## A look at band gaps in crystals that contain cadmium

What follows are the calculated band gaps of 6 crystals that contain cadmium. The method was PBEsol0, and the program was PySCF. A separate method, PBE+D3(BJ), was used to relax the structures first. The mean atomic mass comes from the formula alone, not from the calculations.

\begin{tabular}{lrr}
\hline
crystal & band gap (eV) & mean atomic mass (u) \\
\hline
CdHgCl4 (C2/m) & 3.921 & 76 \\
Cd2AsBr (P3m1) & 0.608 & 95 \\
Cd2AsCl (P3m1) & 0.608 & 84 \\
Cd2AsI (P3m1) & 0.982 & 107 \\
CdHgI4 (C2/m) & 2.411 & 137 \\
CdHgBr4 (C2/m) & 3.256 & 105 \\
\hline
\end{tabular}

Moving one element down its group yields the series CdHgCl4 3.921 eV, CdHgBr4 3.256 eV, CdHgI4 2.411 eV. The band gap goes down every time. For this set of crystals, the band gap does not track the mean atomic mass.